The effective hole mass and band gap of crystals that contain titanium

Here are 8 crystals that contain titanium with their effective hole mass and band gap. None of these numbers were measured. They come from vdW-DF-C09 calculations run in SIESTA 5.4.2. The structures themselves were not relaxed here. That was done before, with r2SCAN. Unlike the other values, the mean atomic mass is fixed by the formula alone.

| crystal | hole mass (mₑ) | mean atomic mass (u) | band gap (eV) |
|---|---|---|---|
| Ti2SiSnO8 (Pmmm) | 1.9 | 31 | 1.210 |
| BaCaTi2O6 (Amm2) | 1.3 | 37 | 2.051 |
| HfTi3O8 (Pmmm) | 2.2 | 38 | 1.802 |
| Ba2CaTi3O9 (P-3m1) | 1.1 | 40 | 1.769 |
| Ba2SrTi3O9 (P-3m1) | 1.1 | 43 | 1.767 |
| BaSrHfTiO6 (Pmmm) | 1.3 | 55 | 2.334 |
| ZrTiPb2O6 (R3m) | 0.6 | 65 | 2.614 |
| TiSnPb2O6 (R3m) | 0.8 | 68 | 2.586 |

Sort the crystals by mean atomic mass, and the band gap mostly climbs along with it. Ba2SrTi3O9 and BaCaTi2O6 go against the trend. The mean atomic mass is 43 u for Ba2SrTi3O9 and 37 u for BaCaTi2O6. But the band gap is 1.767 eV for Ba2SrTi3O9 and 2.051 eV for BaCaTi2O6, so it is smaller for Ba2SrTi3O9. The band gap ranges from 1.210 eV for Ti2SiSnO8 up to 2.614 eV for ZrTiPb2O6.